Calculated volume per atom and density of crystals of two elements

Table contents: volume per atom and density of 18 crystals of two elements, from PBEsol calculations performed with GPAW 26.7.0. Mean atomic mass is determined by the formula and was not computed.

| crystal | mean atomic mass (u) | volume per atom (Å³) | density (g/cm³) |
|---|---|---|---|
| RbNa3 (Fm-3m) | 38.61 | 47.082 | 1.36 |
| LiMg2 (P-6m2) | 18.52 | 21.406 | 1.44 |
| Si3Ge (P3m1) | 39.22 | 20.742 | 3.14 |
| CaLa (P4/mmm) | 89.49 | 37.068 | 4.01 |
| SiGe7 (Cm) | 67.06 | 22.569 | 4.93 |
| LaSi2 (I4_1/amd) | 65.03 | 21.099 | 5.12 |
| Ba2Ge3 (Imm2) | 98.51 | 31.092 | 5.26 |
| AlCu (R-3m) | 45.26 | 13.363 | 5.62 |
| ScNi (CsCl type) | 51.82 | 15.204 | 5.66 |
| Ga4Te (P-42_1c) | 81.30 | 20.994 | 6.43 |
| In4Te (P-42_1c) | 117.38 | 27.302 | 7.14 |
| Ag2S (antifluorite) | 82.60 | 18.854 | 7.27 |
| HfTi2 (P-6m2) | 91.41 | 18.118 | 8.38 |
| WSi2 (P4/mmm) | 80.00 | 15.724 | 8.45 |
| MnFe2 (Cmme) | 55.54 | 10.885 | 8.47 |
| Ti2Pt (Immm) | 96.94 | 16.172 | 9.95 |
| CuAg (P2_1/m) | 85.71 | 14.130 | 10.07 |
| Ta2Mo (Fmmm) | 152.62 | 16.827 | 15.06 |

- In most cases the volume per atom is smaller where the density is higher.
- Compared with Si3Ge, In4Te has a higher density (7.14 g/cm³ against 3.14 g/cm³), while its volume per atom is larger (27.302 Å³ against 20.742 Å³).
- The higher density of In4Te, despite its larger volume per atom, results from its heavier atoms: the mean atomic mass is 117.38 u for In4Te against 39.22 u for Si3Ge. Since density is mean atomic mass divided by volume per atom, this accounts for the difference.
- HfTi2 and AlCu also depart from the trend. HfTi2 has the higher density (8.38 g/cm³ against 5.62 g/cm³), but its volume per atom is larger than that of AlCu (18.118 Å³ against 13.363 Å³).
- Although HfTi2 has the larger volume per atom, it is denser than AlCu because its atoms are heavier on average (91.41 u against 45.26 u). Density being the mean atomic mass over the volume per atom, the mass difference outweighs the volume difference.
- The volume per atom of RbNa3, 47.082 Å³, is the maximum of the set. The minimum, 10.885 Å³, belongs to MnFe2.